**Computed Poisson's ratio, transverse speed of sound and maximum zone-centre phonon frequency without LO shift for crystals of four elements**

Here we look at 10 crystals of four elements. For each one, the Poisson's ratio, transverse speed of sound and maximum zone-centre phonon frequency without LO shift were computed with LDA, using GPAW, and the results are collected in the table.

| crystal | structure | Poisson's ratio | transverse speed of sound (km/s) | max. phonon at Γ, no LO shift (cm⁻¹) |
|---|---|---|---|---|
| SrScGeH | P-6m2 | 0.27 | 2.722 | 866 |
| ZnCdSeS | P3m1 | 0.35 | 2.078 | 290 |
| TaNbRuW | F-43m | 0.31 | 2.868 | 247 |
| ZnHgTeSe | R3m | 0.35 | 1.583 | 182 |
| AlIn2SbAs2 | P3m1 | 0.30 | 2.262 | 312 |
| AlGaSbP | Pmm2 | 0.27 | 2.986 | 406 |
| Cd3HgTe2Se2 | Pmm2 | 0.37 | 1.500 | 187 |
| InBPN | P3m1 | 0.26 | 3.925 | 946 |
| AlInCu2O4 | C2/m | 0.35 | 3.048 | 742 |
| ScAlInN3 | P3m1 | 0.25 | 4.730 | 680 |

Scanning the maximum zone-centre phonon frequency without LO shift column, you will find the largest value for InBPN, at 946 cm⁻¹, and the smallest for ZnHgTeSe, at 182 cm⁻¹. As a rough rule, crystals with a higher maximum zone-centre phonon frequency without LO shift also tend to have a higher transverse speed of sound. The trend breaks for SrScGeH and AlGaSbP: SrScGeH has a higher maximum zone-centre phonon frequency without LO shift (866 cm⁻¹, against 406 cm⁻¹ for AlGaSbP), but the transverse speed of sound of SrScGeH is lower, at 2.722 km/s against 2.986 km/s. Group the crystals by whether they contain selenium. The 3 that do have a mean maximum zone-centre phonon frequency without LO shift of 220 cm⁻¹, the others one of 600 cm⁻¹.